**Calculated effective electron mass and density of crystals of space group Pmm2**

For 6 crystals of space group Pmm2, effective electron mass and density were computed with CP2K 2026.2 at the PBE+D3 level and are collected below.

| crystal | electron mass (mₑ) | density (g/cm³) |
|---|---|---|
| Al2B2AsN3 | 0.378 | 2.86 |
| Al4SbAsP2 | 0.275 | 3.27 |
| KNaAgI3 | 0.274 | 3.85 |
| Al4Sb3P | 0.194 | 3.85 |
| KCuAgI3 | 0.208 | 4.78 |
| ZnSn3O4 | 0.533 | 5.63 |

The highest density in the table belongs to ZnSn3O4 (5.63 g/cm³), the lowest to Al2B2AsN3 (2.86 g/cm³). Within this table, effective electron mass gives little indication of density. Crystals that contain aluminium (3 in total) have a mean density of 3.33 g/cm³, against 4.75 g/cm³ for the others.